The table lists the density of states near the Fermi level and mean nearest-neighbour distance of 11 crystals of space group P4/nmm, all calculated with r2SCAN in the unnamed plane-wave code.

| crystal | DOS within 0.2 eV of the Fermi level (states/eV per atom) | mean nearest-neighbour distance (Å) |
|---|---|---|
| TiV2N | 0.7 | 2.1165 |
| ThPt2Ge2 | 0.4 | 2.6461 |
| ZrCu | 0.6 | 2.7000 |
| SnSO | 0.4 | 2.3788 |
| ZrAg | 0.5 | 2.9076 |
| LaCoSi | 0.5 | 2.5526 |
| ThP2 | 0.4 | 2.8675 |
| MgSnP | 0.2 | 2.5421 |
| ZrAu | 0.5 | 2.8735 |
| ThCu2Si2 | 0.2 | 2.5429 |
| CuHgAs | 0.3 | 2.4744 |

The mean nearest-neighbour distance spans from TiV2N, at 2.1165 Å, to ZrAg, at 2.9076 Å. In this table, density of states near the Fermi level and mean nearest-neighbour distance show no clear relation. The series ZrCu 2.7000 Å, ZrAg 2.9076 Å, ZrAu 2.8735 Å shows no steady rise or fall in mean nearest-neighbour distance down the group.